Here we look at 8 crystals that contain zinc. Their effective electron mass, band gap and effective hole mass, as listed below, are results of calculations with PBE+D4, performed in VASP 6.6.1. The crystal structures used here had previously been relaxed with PBE.

```
crystal      structure  electron mass (mₑ)  band gap (eV)  hole mass (mₑ)
MgZnCd2O4           Pm               0.143           0.54            0.40
Zn2CdHgS4         P3m1               0.102           0.65            0.30
Zn4CdO5             Cm               0.073           0.32            0.22
ZnO             P6_3mc               0.123           0.66            0.37
MgZn2Cd3S6        P3m1               0.164           1.37            0.49
MgZn3CdO5           Cm               0.153           0.75            0.50
CaZnCd2O4           Pm               0.176           0.73            0.52
Zn6Al3GaO12         Cm               0.245           1.46            1.17
```

When we compare effective electron mass and effective hole mass, we find that the two tend to rise together: a larger effective electron mass mostly goes with a larger effective hole mass. The trend does not hold for MgZn2Cd3S6 and MgZn3CdO5. Although the effective electron mass of MgZn2Cd3S6 is larger (0.164 mₑ compared with 0.153 mₑ), its effective hole mass of 0.49 mₑ is smaller than the 0.50 mₑ of MgZn3CdO5. The effective electron mass ranges from 0.073 mₑ for Zn4CdO5 to 0.245 mₑ for Zn6Al3GaO12.